Each row is one of 13 point defects in crystals that contain zinc. The columns give the change in volume per atom, distance to the site's neighbours and maximum gap near the Fermi level. These are calculated values, obtained with r2SCAN in VASP 6.6.1.

<table>
<tr><th>crystal</th><th>crystal structure</th><th>defect</th><th>change in volume (%)</th><th>mean distance to neighbours (Å)</th><th>max. gap near the Fermi level (eV)</th></tr>
<tr><td>Zn5HgSe6</td><td>Pm</td><td>16.7% Cl</td><td>7.833</td><td>2.8648</td><td>0.4</td></tr>
<tr><td>CaZn2P2</td><td>P-3m1</td><td>Te-doped, cell of 30 atoms</td><td>3.498</td><td>2.7859</td><td>1.1</td></tr>
<tr><td>MgZnCd2S4</td><td>Pm</td><td>12.5% Cl</td><td>2.144</td><td>2.6437</td><td>1.8</td></tr>
<tr><td>LiZnSb</td><td>half-Heusler</td><td>S-doped, cell of 24 atoms</td><td>-1.020</td><td>2.6360</td><td>0.3</td></tr>
<tr><td>ZnHgS2</td><td>P3m1</td><td>Ga-doped, cell of 36 atoms</td><td>1.169</td><td>2.3904</td><td>0.7</td></tr>
<tr><td>Zn5CdS6</td><td>P3m1</td><td>P-doped, cell of 36 atoms</td><td>-0.081</td><td>2.3548</td><td>2.2</td></tr>
<tr><td>ZnS</td><td>zinc blende</td><td>25% P</td><td>0.505</td><td>2.3167</td><td>2.5</td></tr>
<tr><td>MgZnGeO4</td><td>Imma</td><td>Au-doped, cell of 28 atoms</td><td>3.433</td><td>2.2669</td><td>0.6</td></tr>
<tr><td>Mg2ZnO3</td><td>P-6m2</td><td>Cu-doped, cell of 48 atoms</td><td>0.021</td><td>2.0594</td><td>1.1</td></tr>
<tr><td>ZnAl2O4</td><td>spinel</td><td>Ge-doped, cell of 28 atoms</td><td>2.825</td><td>2.0466</td><td>3.4</td></tr>
<tr><td>Mg4ZnO5</td><td>C2/m</td><td>Al-doped, cell of 30 atoms</td><td>1.425</td><td>1.9693</td><td>4.0</td></tr>
<tr><td>Mg3ZnO4</td><td>P3m1</td><td>Ga-doped, cell of 32 atoms</td><td>0.935</td><td>1.9065</td><td>2.7</td></tr>
<tr><td>ZnF2</td><td>rutile</td><td>Al-doped, cell of 24 atoms</td><td>0.489</td><td>1.8337</td><td>4.1</td></tr>
</table>

The table shows a trend. Where the distance to the site's neighbours is larger, the maximum gap near the Fermi level is mostly smaller. MgZnCd2S4 with 12.5% Cl is an exception. Its distance to the site's neighbours is larger than that of Au-doped MgZnGeO4 (2.6437 Å against 2.2669 Å). Yet its maximum gap near the Fermi level is larger: 1.8 eV against 0.6 eV. P-doped Zn5CdS6 and Cu-doped Mg2ZnO3 are another exception. P-doped Zn5CdS6 has the larger distance to the site's neighbours (2.3548 Å against 2.0594 Å), but its maximum gap near the Fermi level is larger: 2.2 eV against 1.1 eV. The largest distance to the site's neighbours belongs to Zn5HgSe6 with 16.7% Cl (2.8648 Å). The smallest distance to the site's neighbours belongs to Al-doped ZnF2 (1.8337 Å).